This table contains 20 tungsten vacancies and their outward shift of the neighbours, maximum shift of a host atom and defect formation energy, each calculated with PBE in VASP.

| crystal | crystal structure | defect | mean outward shift of neighbours (Å) | max. shift of a host atom (Å) | defect formation energy (eV) |
|---|---|---|---|---|---|
| W2Mo | P-3m1 | W vacancy, cell of 26 atoms | −0.01 | 0.03 | 3.15 |
| Ta2W | P4/mmm | W vacancy, cell of 23 atoms | −0.03 | 0.04 | 3.03 |
| CuW | P4/mmm | W vacancy, cell of 31 atoms | −0.03 | 0.04 | 2.26 |
| TaNbWP3 | P3m1 | W vacancy, cell of 23 atoms | −0.06 | 0.06 | 2.60 |
| TaW | CsCl type | W vacancy, cell of 31 atoms | −0.06 | 0.06 | 3.07 |
| WMoSi4 | P2_1/m | W vacancy, cell of 23 atoms | −0.06 | 0.08 | 3.14 |
| TiWC2 | R-3m | W vacancy, cell of 27 atoms | 0.02 | 0.09 | 3.11 |
| W3MoB8 | P3m1 | W vacancy (site 2 of 3), cell of 47 atoms | −0.05 | 0.10 | 2.21 |
| W3Si5Ge | Cm | W vacancy (next to 10 Si), cell of 26 atoms | −0.06 | 0.10 | 3.04 |
| ZrW2 | I4_1/amd | W vacancy, −2.4% biaxial strain in the (001) plane, cell of 23 atoms | −0.08 | 0.10 | 3.74 |
| TaW2N3 | P-62c | W vacancy (site 1 of 2), cell of 35 atoms | 0.09 | 0.12 | −2.61 |
| W5MoN6 | Pmm2 | W vacancy (site 3 of 3), cell of 23 atoms | 0.06 | 0.13 | −1.86 |
| W3MoN4 | P3m1 | W vacancy (site 3 of 3), cell of 31 atoms | 0.00 | 0.17 | 1.45 |
| TiW | Cmmm | W vacancy, cell of 31 atoms | −0.10 | 0.20 | 3.20 |
| WMoN2 | P3m1 | W vacancy (site 1 of 2), cell of 31 atoms | 0.03 | 0.20 | 0.08 |
| WN | wurtzite | W vacancy, cell of 35 atoms | 0.07 | 0.27 | 1.64 |
| AgW3 | P2/m | W vacancy (site 2 of 2), cell of 23 atoms | −0.03 | 0.35 | 2.56 |
| Rb2WCl6 | Fm-3m | W vacancy, cell of 35 atoms | 0.58 | 0.65 | 2.35 |
| W3MoO12 | P4 | W vacancy (site 3 of 3), cell of 31 atoms | −0.41 | 1.78 | 16.79 |
| WO3 | P-1 | W vacancy (site 3 of 4), cell of 31 atoms | −0.36 | 1.84 | 3.04 |

The W vacancy in Rb2WCl6 shows the largest outward shift of the neighbours, 0.58 Å, while the W vacancy in W3MoO12 shows the smallest outward shift of the neighbours, −0.41 Å. Across the table, the defect formation energy generally falls as the outward shift of the neighbours rises. The W vacancy in W2Mo and the W vacancy in TaNbWP3 run against this tendency: the W vacancy in W2Mo has the larger outward shift of the neighbours (−0.01 Å against −0.06 Å), yet its defect formation energy is higher (3.15 eV against 2.60 eV). Likewise, the W vacancy in TiWC2 has a larger outward shift of the neighbours than the W vacancy in W3MoB8 (0.02 Å and −0.05 Å, respectively), while the defect formation energy of the W vacancy in TiWC2 (3.11 eV) is higher than that of the W vacancy in W3MoB8 (2.21 eV).

Neutral defects are assumed throughout. The reference for exchanged atoms is the pure elements.